**Band gap, maximum zone-centre phonon frequency without LO shift and minimum optical phonon frequency of crystals that contain selenium**

For 6 crystals that contain selenium, the band gap, maximum zone-centre phonon frequency without LO shift and minimum optical phonon frequency are given in the following table. The values were obtained from calculations with PBEsol+D3 in GPAW.

```
crystal	band gap (eV)	max. phonon at Γ, no LO shift (cm⁻¹)	min. optical phonon at Γ (cm⁻¹)
InSe (P6_3/mmc)	0.376	231.4	20
Ga2SeS (P-6m2)	0.999	356.3	24
Zn3Te2Se (I-4m2)	1.149	213.4	47
GaInSe2 (R3m)	0.305	274.8	48
Ga2TeSe (R3m)	0.245	300.2	51
Cd2SeS (P-6m2)	0.209	223.0	61
```

When the crystals are compared in pairs, the one with the larger band gap usually has the lower minimum optical phonon frequency. The trend does not hold everywhere. Compared with InSe, Zn3Te2Se has a larger band gap (1.149 eV against 0.376 eV), but its minimum optical phonon frequency is higher (47 cm⁻¹ against 20 cm⁻¹). The largest band gap in the table is found for Zn3Te2Se (1.149 eV), and the smallest band gap for Cd2SeS (0.209 eV).

It should be remembered that PBEsol+D3 usually gives band gaps that are smaller than the measured values.